Calculated values of lattice parameter a and band gap across crystals with the cubic perovskite structure that contain oxygen

We compute the lattice parameter a and band gap of 7 crystals with the cubic perovskite structure that contain oxygen with LDA, using SIESTA 5.4.2, and collect the results in the table below.

```
crystal   a (Å)  band gap (eV)
CaSbO3   4.1299          0.000
CdTiO3   3.8056          0.000
RuBiO3   3.9146          0.000
BaSnO3   4.1118          0.592
MgSnO3   3.9836          0.923
SrSnO3   4.0431          1.182
CaSnO3   4.0054          1.526
```

The lattice parameter a ranges from 3.8056 Å for CdTiO3 to 4.1299 Å for CaSbO3. The band gap and the lattice parameter a show no clear relation in this table. The series MgSnO3 3.9836 Å, CaSnO3 4.0054 Å, SrSnO3 4.0431 Å, BaSnO3 4.1118 Å differs in one element only, taken down a group, and shows a lattice parameter a that rises throughout.